The table below lists 11 point defects in crystals that contain silicon with their outward shift of the neighbours and density of states near the Fermi level, all calculated with r2SCAN in the unnamed plane-wave code.

| crystal | crystal structure | defect | mean outward shift of neighbours (Å) | DOS within 0.4 eV of the Fermi level (states/eV per atom) |
|---|---|---|---|---|
| BaPtSi3 | I4mm | Pt vacancy, cell of 24 atoms | 0.2 | 0.309 |
| ThLaPt4Si4 | Cmmm | Si vacancy (site 2 of 2), cell of 29 atoms | 0.0 | 0.491 |
| SiGe2Sn | P3m1 | Si-on-Ge antisite (site 4 of 4), cell of 32 atoms | 0.0 | 0.158 |
| Si2Ge3C | P3m1 | Si-on-Ge antisite (next to 1 C), cell of 54 atoms | 0.0 | 0.088 |
| WMoSi2Ge2 | Amm2 | Mo vacancy, cell of 35 atoms | 0.0 | 0.146 |
| Ti3PtSi4 | Pm | Ti vacancy (site 2 of 3), cell of 31 atoms | −0.1 | 0.526 |
| TiSi2 | Cmcm | Ti vacancy, cell of 29 atoms | −0.1 | 0.265 |
| Si3Ge3SnC | Pmm2 | C vacancy, cell of 31 atoms | −0.1 | 0.212 |
| ThOsSi3 | I4mm | Os vacancy, cell of 24 atoms | −0.1 | 0.368 |
| VSiC2 | P3m1 | C vacancy (site 1 of 6), cell of 47 atoms | −0.2 | 0.367 |
| Si4Ge5Sn | R3m | Ge vacancy (site 2 of 5), cell of 29 atoms | −0.6 | 0.186 |

The Ti vacancy in Ti3PtSi4 has the highest density of states near the Fermi level of the table, 0.526 states/eV per atom. At the other end is the Si-on-Ge antisite in Si2Ge3C, with 0.088 states/eV per atom. The outward shift of the neighbours does not follow the density of states near the Fermi level in any clear way across this table.